Crystals that contain carbon: effective electron mass and band gap

The values of effective electron mass and band gap in the table come from GLLB-SC calculations in GPAW on 9 crystals that contain carbon. Before these calculations, we relax the crystal structures with PBEsol.

| crystal | structure | electron mass (mₑ) | band gap (eV) |
|---|---|---|---|
| BaCO3 | Pnma | 1.3 | 8.069 |
| K2CaC2O6 | R-3m | 1.7 | 8.033 |
| BaCSIN | P2_1/m | 1.2 | 5.189 |
| CaC2 | I4/mmm | 0.5 | 2.879 |
| SiGe5Sn3C9 | P31m | 0.3 | 2.159 |
| Si5SnC6 | Cm | 0.3 | 1.876 |
| Si5SnC6 | P3m1 | 0.4 | 1.638 |
| SnC | zinc blende | 0.1 | 1.212 |
| HfC | zinc blende | 0.5 | 1.138 |

Crystals with a larger band gap mostly have a larger effective electron mass as well. An exception is SiGe5Sn3C9, whose band gap of 2.159 eV is larger than that of HfC (1.138 eV), while its effective electron mass, 0.3 mₑ, is smaller than that of HfC, 0.5 mₑ. The effective electron mass reaches its maximum for K2CaC2O6 (1.7 mₑ) and its minimum for SnC (0.1 mₑ).